This section turns to 16 films with (010) faces, whose minimum direct gap, electron affinity and ionisation energy were computed with HSE06@PBE as implemented in GPAW and are listed in the table that follows. Structural relaxation had been performed earlier with PBEsol, and the resulting crystal structures were used as they were.

| crystal | crystal structure | film | minimum direct gap (eV) | electron affinity (eV) | ionisation energy (eV) |
|---|---|---|---|---|---|
| Al2In2BAs5(010) | Cm | 6.0 Å | 0.99 | 4.61 | 5.425 |
| Ga5AsP4(010) | Cm | 5.8 Å | 1.50 | 4.74 | 5.737 |
| Si3Ge2Sn(010) | Imm2 | 8.1 Å, H-capped | 1.53 | 3.23 | 4.757 |
| Bi2Se3(010) | Pnma | 4.1 Å | 1.79 | 4.28 | 6.012 |
| AlGa4As4P(010) | Cm | 7.9 Å | 1.98 | 3.81 | 5.524 |
| GaBSO2(010) | Ima2 | 13.5 Å | 2.25 | 4.76 | 7.011 |
| ZnCd2SeS2(010) | Imm2 | 12.1 Å | 2.40 | 3.98 | 6.380 |
| Al2InAs2P(010) | Cm | 4.1 Å | 2.66 | 3.38 | 5.986 |
| Ta2O5(010) | Cmmm | 19.5 Å | 3.87 | 4.02 | 6.817 |
| LiC(010) | Immm | 7.2 Å | 4.04 | 3.21 | 7.120 |
| Na2LiN3O6(010) | Imm2 | 15.4 Å | 4.29 | 2.19 | 6.318 |
| LaSbO4(010) | Pbcn | 6.5 Å | 4.39 | 2.24 | 6.633 |
| Hf2In2O7(010) | C2/m | 9.0 Å | 4.52 | 3.92 | 8.320 |
| TaInO4(010) | P2/c | 17.4 Å | 4.90 | 3.41 | 8.261 |
| SiGeO4(010) | P2_1/c | 4.3 Å | 5.01 | 5.03 | 10.039 |
| SiO2(010) | Pna2_1 | 7.0 Å | 5.57 | 3.84 | 9.374 |

Within this set, SiGeO4(010) has the highest ionisation energy, at 10.039 eV, whereas Si3Ge2Sn(010) has the lowest ionisation energy, at 4.757 eV. In most cases, a crystal whose minimum direct gap is larger than that of another also has the higher ionisation energy of the two, though some pairs depart from this pattern.

The comparison between Na2LiN3O6(010) and GaBSO2(010) does not fit this picture. The minimum direct gap of Na2LiN3O6(010) is 4.29 eV, larger than the 2.25 eV of GaBSO2(010), but the ionisation energy of Na2LiN3O6(010) is lower, at 6.318 eV compared with 7.011 eV. Averaging the ionisation energy separately gives 7.847 eV for the 8 crystals that contain oxygen and 5.868 eV for the rest of the table.